We use VASP 6.6.1 with rSCAN to calculate the Fermi velocity and density of states near the Fermi level of 10 crystals that contain platinum. The table shows the results. Before these calculations, we relax the crystal structures with PBEsol. We do not calculate the mean atomic mass. We take it from the formula of each crystal.

```
crystal                mean Fermi velocity (×10⁵ m/s)  DOS within 0.2 eV of the Fermi level (states/eV per atom)  mean atomic mass (u)
PtSi (I-4m2)                                      8.1                                                      0.434                 111.6
Ga2Pt (antifluorite)                             11.4                                                      0.350                 111.5
PtMo (Pmma)                                       4.1                                                      0.653                 145.5
Mn2PdPt (F-43m)                                   4.5                                                      0.682                 102.8
NiPtSi (half-Heusler)                             7.1                                                      0.572                  94.0
PdPtSi (I-4m2)                                    7.2                                                      0.406                 109.9
Mn2FePt (F-43m)                                   3.7                                                      0.760                  90.2
CoPt (Pmma)                                       3.6                                                      0.791                 127.0
TiPt (Pmma)                                       3.7                                                      0.853                 121.5
MgPt (WC type)                                    8.6                                                      0.430                 109.7
```

The highest density of states near the Fermi level we find is that of TiPt, 0.853 states/eV per atom, and the lowest density of states near the Fermi level is that of Ga2Pt, 0.350 states/eV per atom. Crystals with a higher Fermi velocity tend to have a lower density of states near the Fermi level. Compared with PdPtSi, PtSi goes against the trend. It has a higher Fermi velocity, 8.1 ×10⁵ m/s instead of 7.2 ×10⁵ m/s, and still its density of states near the Fermi level of 0.434 states/eV per atom is higher than the 0.406 states/eV per atom of PdPtSi. Taking the 3 crystals that contain silicon as one group, we obtain a mean density of states near the Fermi level of 0.471 states/eV per atom. The other crystals give 0.646 states/eV per atom.